We calculated the density and band gap of 11 crystals of space group Cm with PBE, using VASP. The table shows the results. The mean atomic mass in the table is not a calculated result but follows directly from the formula.

| crystal | density (g/cm³) | band gap (eV) | mean atomic mass (u) |
|---|---|---|---|
| W2Si3Ge | 10.289 | 0.000 | 87.4 |
| AlGaIn2Se6 | 5.235 | 0.502 | 80.0 |
| Ge7Sn | 5.133 | 0.000 | 78.4 |
| ZrHfTa2Nb2N6 | 11.242 | 0.000 | 75.1 |
| Ga4TeSe2S | 4.872 | 0.600 | 74.6 |
| GeSn6C5 | 6.378 | 0.000 | 70.4 |
| ZnSn5O6 | 5.520 | 1.165 | 62.9 |
| Al4SbAs2P | 3.497 | 0.944 | 51.3 |
| Al3In5N8 | 5.768 | 0.835 | 47.9 |
| Al5GaAs4P2 | 3.463 | 1.430 | 47.2 |
| Al6GaBN8 | 3.622 | 3.668 | 22.2 |

Crystals with a higher mean atomic mass mostly have a smaller band gap. Compared with GeSn6C5, AlGaIn2Se6 has a higher mean atomic mass (80.0 u against 70.4 u) but a larger band gap (0.502 eV against 0.000 eV), which runs against the trend. For the 5 crystals that contain aluminium, the mean band gap comes to 1.476 eV. The remaining crystals have a mean of 0.294 eV.